Crystals that contain niobium: longitudinal speed of sound, Poisson's ratio, density and bulk modulus

For 7 crystals that contain niobium, the longitudinal speed of sound, Poisson's ratio, density and bulk modulus were calculated with MACE-MPA-0. The calculations were run in MACE 0.3.16, and the results are collected in the table below.

| crystal | structure | longitudinal speed of sound (km/s) | Poisson's ratio | density (g/cm³) | bulk modulus (GPa) |
|---|---|---|---|---|---|
| Ti2Nb3N5 | R-3m | 7.98 | 0.3190 | 7.13 | 293.2 |
| TaNb5N6 | P-62m | 8.33 | 0.3106 | 9.24 | 406.5 |
| Ti2NbCo8Cu | Pmm2 | 6.06 | 0.3380 | 8.09 | 200.2 |
| Ti3Nb3C2N4 | P3m1 | 8.31 | 0.2867 | 6.70 | 278.0 |
| Ti2NbN3 | Cmmm | 8.33 | 0.2875 | 6.37 | 266.3 |
| Y2TaNbO8 | C2 | 5.98 | 0.3067 | 6.29 | 141.2 |
| TiNbSe4 | Pmn2_1 | 4.33 | 0.1745 | 5.73 | 50.9 |

The Poisson's ratio ranges from 0.1745 for TiNbSe4 to 0.3380 for Ti2NbCo8Cu. Crystals with a higher Poisson's ratio tend to have a higher density as well. The tendency does not hold for Y2TaNbO8 and Ti3Nb3C2N4: Y2TaNbO8 has the higher Poisson's ratio, 0.3067 against 0.2867, but a lower density, 6.29 g/cm³ against 6.70 g/cm³.